Values of band gap, ionisation energy and electron affinity for 12 films that contain antimony follow. They were calculated with HSE06 in VASP 6.6.1. Before these calculations, each structure was relaxed with LDA.

```
crystal          crystal structure                     film  band gap (eV)  ionisation energy (eV)  electron affinity (eV)
GaInSb2(100)                Pmn2_1                    4.4 Å            1.9                    5.42                   3.514
InSb(110)                        –  14 Å, Sb at the surface            1.3                    4.88                   3.622
AlGaSbAs(11-20)               P3m1                    8.3 Å            1.6                    5.39                   3.762
B2SbAs(11-20)                  R3m                    3.5 Å            1.8                    5.66                   3.826
In3Sb2As(110)                    –  14 Å, As at the surface            1.1                    4.94                   3.864
Al2SbAs(11-20)                 R3m                   18.7 Å            1.1                    5.27                   4.143
BiSb(11-20)                    R3m                    8.8 Å            0.3                    4.50                   4.178
In3SbAsP(100)                 Imm2                    6.5 Å            0.6                    5.01                   4.432
IrSbS(100)                  Pmn2_1                    3.8 Å            0.6                    5.10                   4.451
GaSb(110)              zinc blende                    6.4 Å            0.3                    4.88                   4.595
Ga3SbP2(11-20)                P3m1                    6.0 Å            0.8                    5.50                   4.705
AlSb(110)              zinc blende                    6.5 Å            0.3                    5.26                   4.950
```

Crystals with a larger band gap mostly have a smaller electron affinity. The trend does not hold for Ga3SbP2(11-20) and BiSb(11-20). Ga3SbP2(11-20) has the larger band gap, 0.8 eV against 0.3 eV, but its electron affinity is larger, 4.705 eV against 4.178 eV. B2SbAs(11-20) and InSb(110) also depart from the tendency: the band gap of B2SbAs(11-20) is larger (1.8 eV against 1.3 eV), but its electron affinity is larger (3.826 eV against 3.622 eV).